Crystals that contain chromium: density and mean nearest-neighbour distance from calculation

The table lists the calculated density and mean nearest-neighbour distance of 16 crystals that contain chromium, obtained at the PET-OMat-S level with UPET. Unlike the other columns, the mean atomic mass required no calculation beyond the formula.

```
crystal,structure,density (g/cm³),mean nearest-neighbour distance (Å),mean atomic mass (u)
CrInO3,Pnma,6.458,2.05,43
CrAl2B2,Imm2,3.642,1.96,26
MnCrTe2,R3m,4.935,2.70,91
K2MgCrF6,I4/mmm,3.094,2.19,27
Cr4MoAs4C,P3m1,7.725,2.35,62
Cr2Fe2C,P4/mmm,7.364,2.00,46
CrAl,P4/nmm,4.993,2.51,39
ZrTa2CrW2,C2/m,13.823,2.72,145
CrAuS2,R-3m,6.709,2.33,78
NbCrN2,Fd-3m,7.269,2.10,43
MnCrCd2Pt2,Cm,9.409,2.72,120
VCrO4,Cmmm,4.514,1.91,28
CrC2,P6_422,5.841,1.89,25
ZrTi3CrN5,I4mm,5.868,2.08,36
CrWMo6N8,Pm,9.709,2.14,58
CrFeBSb,Pmn2_1,7.590,2.18,60
```

At one end of the range was ZrTa2CrW2, with a density of 13.823 g/cm³. At the other was K2MgCrF6, with 3.094 g/cm³. The density and the mean atomic mass tended to go up together in this table. A counterexample came from NbCrN2 and MnCrTe2: with 7.269 g/cm³ the density of NbCrN2 was higher than the 4.935 g/cm³ of MnCrTe2, but its mean atomic mass of 43 u was lower than 91 u. Although the atoms of MnCrTe2 were heavier, it was the less dense of the two. They occupied 30.462 Å³ each, compared with 9.875 Å³ in NbCrN2, and density is mean atomic mass over volume per atom. A similar departure appeared when CrC2 was set beside VCrO4. Although the density of CrC2 was higher, at 5.841 g/cm³ to 4.514 g/cm³, its mean atomic mass was lower, at 25 u against 28 u. At first sight VCrO4 might have been expected to be the denser material, since its atoms were heavier. Each of them, however, occupied 10.235 Å³ against 7.204 Å³ in CrC2. With density equal to mean atomic mass over volume per atom, that tipped the balance toward CrC2. Although the density of MnCrTe2 (4.935 g/cm³) was close to that of CrAl (4.993 g/cm³), their mean atomic masses differed markedly, at 91 u and 39 u.